### A table of crystals that contain lead: effective electron mass and minimum direct gap

Here are 10 crystals that contain lead, each with its effective electron mass and minimum direct gap as calculated using PBE in FLEUR. Each structure had first been relaxed with PBEsol, a separate method from that used for the calculations themselves.

```
crystal    structure  electron mass (mₑ)  minimum direct gap (eV)
SrTi2PbO6      Fm-3m                0.61                      2.0
Pb2ClF3          R3m                0.83                      4.0
PbSb2O6        P-31m                0.41                      2.4
Si2SnPbO8       Pmmm                0.22                      0.9
PbClF         P4/nmm                0.43                      3.5
HfTiPb2O6        R3m                1.18                      2.8
Sr2TiPbO6       I4/m                0.39                      1.8
PbF2        fluorite                0.69                      4.6
PbTe       rock salt                0.13                      0.7
HfTiPb2O6      Fm-3m                0.79                      2.6
```

As a loose trend, the effective electron mass is larger in those crystals whose minimum direct gap is larger. The trend is not without exceptions. The minimum direct gap of PbF2 is larger than that of HfTiPb2O6 (R3m), 4.6 eV compared with 2.8 eV, but the effective electron mass of PbF2 is smaller: 0.69 mₑ against 1.18 mₑ.

PbF2 has the largest minimum direct gap in the table, 4.6 eV, and PbTe the smallest minimum direct gap, 0.7 eV. The 3 crystals that contain fluorine have a mean minimum direct gap of 4.0 eV, against 1.9 eV for the rest.